Listed below are the elastic constant C13 and Young's modulus of 8 crystals that contain zinc. The numbers come from calculations with SevenNet-l3i5 as the method and SevenNet as the code.

\begin{tabular}{lrr}
\hline
crystal & C13 (GPa) & Young's modulus (GPa) \\
\hline
MnZn2Cu (P4/mmm) & 97.7 & 88.1 \\
Mg2ZnHgO4 (P4mm) & 81.8 & 90.7 \\
CaZnCd2O4 (P3m1) & 77.9 & 57.3 \\
Sc2ZnAl (P4/mmm) & 77.7 & 67.8 \\
SrZnO2 (R-3m) & 48.2 & 40.9 \\
MgZn3Se2S2 (R3m) & 38.7 & 57.1 \\
ZnCd2Te3 (I-4m2) & 32.2 & 37.5 \\
Zn2Cd2Te3Se (R3m) & 25.6 & 41.1 \\
\hline
\end{tabular}

The Young's modulus and the elastic constant C13 move mostly in the same direction: a higher Young's modulus usually goes with a higher elastic constant C13. Mg2ZnHgO4 and MnZn2Cu go against this tendency: Mg2ZnHgO4 has the higher Young's modulus (90.7 GPa against 88.1 GPa), yet its elastic constant C13 is lower, 81.8 GPa against 97.7 GPa. The highest Young's modulus in this set belongs to Mg2ZnHgO4 (90.7 GPa) and the lowest to ZnCd2Te3 (37.5 GPa).

These results say nothing about whether every crystal listed can be made. Some are known only from calculations.